# Crystals of four elements: densities of states near the Fermi level

For 11 crystals of four elements, I give the densities of states near the Fermi level below. These are calculated values, obtained with AM05 as implemented in Quantum ESPRESSO 7.5. All calculations start from structures relaxed with PBEsol. I took the mean atomic mass from the formula, not from the calculations.

| crystal | DOS within 0.2 eV of the Fermi level (states/eV per atom) | mean atomic mass (u) |
|---|---|---|
| CdHg3TeS3 (Pmm2) | 0.40 | 117 |
| CoAuSi2As2 (R3m) | 0.59 | 77 |
| TaMoCN (R3m) | 0.35 | 76 |
| HfTiCN (P4/mmm) | 0.28 | 63 |
| CdCoSi2As2 (R3m) | 0.55 | 63 |
| Al2InAuP4 (Pmm2) | 0.36 | 61 |
| La2NiSnO6 (P4/mmm) | 0.18 | 55 |
| B3SbAs2N2 (P3m1) | 0.16 | 42 |
| TiCr3Al2C2 (P3m1) | 0.59 | 35 |
| Fe2CoNiB4 (Pm) | 0.55 | 34 |
| AlCo2CuO4 (C2/m) | 0.32 | 34 |

In this table, the density of states near the Fermi level and the mean atomic mass show no clear relation. The 3 crystals that contain nitrogen have a mean density of states near the Fermi level of 0.26 states/eV per atom. The others average 0.44 states/eV per atom.